Calculated with LDA in VASP 6.6.1, the maximum atomic spin moments of 13 crystals that contain molybdenum are listed here. The crystal structures were relaxed beforehand with PBE+D3(BJ). Unlike the other columns, mean atomic mass is taken from the formula, not calculated.

<table>
<tr><th>crystal</th><th>structure</th><th>mean atomic mass (u)</th><th>max. spin moment of an atom (μB)</th></tr>
<tr><td>ReMoTe4</td><td>P-6m2</td><td>132.09</td><td>0.00</td></tr>
<tr><td>VMoSe2S2</td><td>P-6m2</td><td>61.49</td><td>0.00</td></tr>
<tr><td>VMoS4</td><td>P-6m2</td><td>45.86</td><td>0.00</td></tr>
<tr><td>VMoTeS3</td><td>P3m1</td><td>61.78</td><td>0.00</td></tr>
<tr><td>NbReMo2S8</td><td>P-6m2</td><td>60.62</td><td>0.01</td></tr>
<tr><td>VWMo2S8</td><td>P-6m2</td><td>56.93</td><td>0.03</td></tr>
<tr><td>VW2MoS8</td><td>P3m1</td><td>64.25</td><td>0.04</td></tr>
<tr><td>TiMoTeS3</td><td>P3m1</td><td>61.27</td><td>0.18</td></tr>
<tr><td>VMo2Se3S3</td><td>P3m1</td><td>63.99</td><td>0.21</td></tr>
<tr><td>VMoSe2S2</td><td>P3m1</td><td>61.49</td><td>0.28</td></tr>
<tr><td>V2Mo2TeS7</td><td>P3m1</td><td>53.82</td><td>0.42</td></tr>
<tr><td>VMoTe2S2</td><td>P3m1</td><td>77.70</td><td>0.53</td></tr>
<tr><td>VMoTe3S</td><td>P3m1</td><td>93.63</td><td>0.57</td></tr>
</table>

The table shows no clear tendency connecting mean atomic mass with maximum atomic spin moment. Not all of these crystals are necessarily possible to make, which these calculations cannot show, and some exist only on paper.